Crystals of space group P6/mmm compared by elastic constant C12, shear modulus and volume per atom

Using SevenNet-l3i5 in SevenNet, we obtained the elastic constant C12, shear modulus and volume per atom of 19 crystals of space group P6/mmm. The table shows them.

| crystal | C12 (GPa) | shear modulus (GPa) | volume per atom (Å³) |
|---|---|---|---|
| TiCo6Si6 | 130 | 88.4 | 11.765 |
| MgFeB4 | 140 | 74.6 | 8.138 |
| NbMoB4 | 240 | 89.9 | 9.099 |
| MgCo6Si6 | 113 | 82.3 | 11.977 |
| LaFe3Si2 | 125 | 45.1 | 14.698 |
| MgGa6Co6 | 119 | 52.4 | 13.309 |
| ZrRh3B2 | 172 | 66.7 | 12.863 |
| SrHfCu10 | 87 | 36.1 | 14.831 |
| ZrIr3B2 | 202 | 76.9 | 13.208 |
| HfB2 | 175 | 157.4 | 9.968 |
| Ni3Sn2Sb | 97 | 29.6 | 17.906 |
| YCo3NiB | 144 | 55.1 | 12.383 |
| WO3 | 88 | 101.3 | 15.700 |
| MnB2 | 299 | 60.5 | 7.492 |
| FeCoSn2 | 108 | 39.0 | 17.591 |
| LaRu3Pb2 | 115 | 26.7 | 21.512 |
| TiB2 | 155 | 179.8 | 8.583 |
| AgRu3Si2 | 170 | 40.6 | 15.856 |
| Ni3CuSn2 | 109 | 35.4 | 16.497 |

The volume per atom largely runs against the elastic constant C12. Crystals with a higher elastic constant C12 mostly show a smaller volume per atom. An exception is AgRu3Si2. Its elastic constant C12 of 170 GPa is higher than the 113 GPa of MgCo6Si6. Its volume per atom of 15.856 Å³ is larger than the 11.977 Å³ of MgCo6Si6. Compare MgCo6Si6 and LaRu3Pb2. Their elastic constants C12, 113 GPa and 115 GPa, are almost equal. Their volumes per atom, 11.977 Å³ and 21.512 Å³, are clearly different. On average, the elastic constant C12 is 191 GPa for the 8 crystals that contain boron. For the rest, it is 115 GPa.